## Density and static permittivity of crystals that contain calcium

The table below holds density and static permittivity for 6 crystals that contain calcium. All values were calculated with PBEsol using ABINIT 10.8.3.

\begin{tabular}{lrrr}
\hline
crystal & structure & density (g/cm³) & static relative permittivity \\
\hline
CaF2 & fluorite & 3.26 & 8.06 \\
CaC2 & I4/mmm & 2.30 & 10.05 \\
CaSe & rock salt & 3.92 & 11.91 \\
CaPbF4 & R-3m & 5.89 & 15.42 \\
CaO & rock salt & 3.45 & 15.71 \\
CaLiH3 & cubic perovskite & 1.82 & 22.66 \\
\hline
\end{tabular}

Range of static permittivity: from 8.06 for CaF2 to 22.66 for CaLiH3. Density and static permittivity show no consistent trend here.